We calculated the maximum zone-centre phonon frequency without LO shift, formation energy and mean nearest-neighbour distance of 17 crystals that contain niobium with PET-OMat-S, using UPET 0.3.1. The results are shown in the table below.

```
crystal	structure	max. phonon at Γ, no LO shift (cm⁻¹)	formation energy (eV/atom)	mean nearest-neighbour distance (Å)
TiTaNb2Rh4	Amm2	249.28	-0.522	2.67
Nb3ZnNi	I4mm	237.16	-0.056	2.72
NbNiSi2Ge2	C2	340.85	-0.031	2.62
HfNbSi2	Pmmm	370.95	-0.389	2.66
Ti2NbVSi4	Pmm2	397.18	-0.404	2.56
Nb5V4W	P4/mmm	236.16	0.051	2.76
Ca4NbSbS8	C2/m	362.03	-1.262	2.58
NbMo3Si3Ge	Pm	416.96	-0.243	2.53
ZrNb3N4	R-3m	504.99	-1.140	2.24
NbW3Si8	C2/m	416.20	-0.368	2.64
TaNbC2	C2/m	647.99	-0.586	2.23
NbMo2Si6	C222	414.64	-0.479	2.56
LuHfNbAl	Pmm2	250.31	-0.031	3.01
NbSiP	P4/nmm	439.70	-0.679	2.56
Nb4Pt3P8	P-4m2	347.28	-0.469	2.53
Nb2MnCo3	P6_3/mmc	357.19	-0.186	2.51
TaNb3	P4/mmm	206.96	0.001	2.87
```

- Of all the crystals in the table, Nb5V4W has the highest formation energy, at 0.051 eV/atom, and Ca4NbSbS8 has the lowest formation energy, at -1.262 eV/atom.
- In this table, a higher formation energy mostly comes with a lower maximum zone-centre phonon frequency without LO shift. We should read this as a tendency, since not every pair of crystals follows it.
- NbMo3Si3Ge does not follow this pattern. Its formation energy of -0.243 eV/atom is higher than the -0.522 eV/atom of TiTaNb2Rh4, yet its maximum zone-centre phonon frequency without LO shift, 416.96 cm⁻¹, is higher than that of TiTaNb2Rh4 (249.28 cm⁻¹).